This table reports calculated mean nearest-neighbour distance and ionisation energy for 8 sheets that contain silicon. The calculations used PBE in VASP 6.6.1.

```
crystal,mean nearest-neighbour distance (Å),ionisation energy (eV)
SiSnF8,1.77,10.610
Zn3SiGe2Cl18,2.33,7.646
ZnSiCl6,2.27,7.585
SiGeSn2S8,2.41,6.451
SiP,2.28,5.829
Si2GeP3,2.29,5.779
GeSiC2,1.81,4.926
Si7C,2.02,4.699
```

The table reveals no consistent connection between mean nearest-neighbour distance and ionisation energy. SiSnF8 has the highest ionisation energy in the table (10.610 eV), and Si7C the lowest ionisation energy (4.699 eV).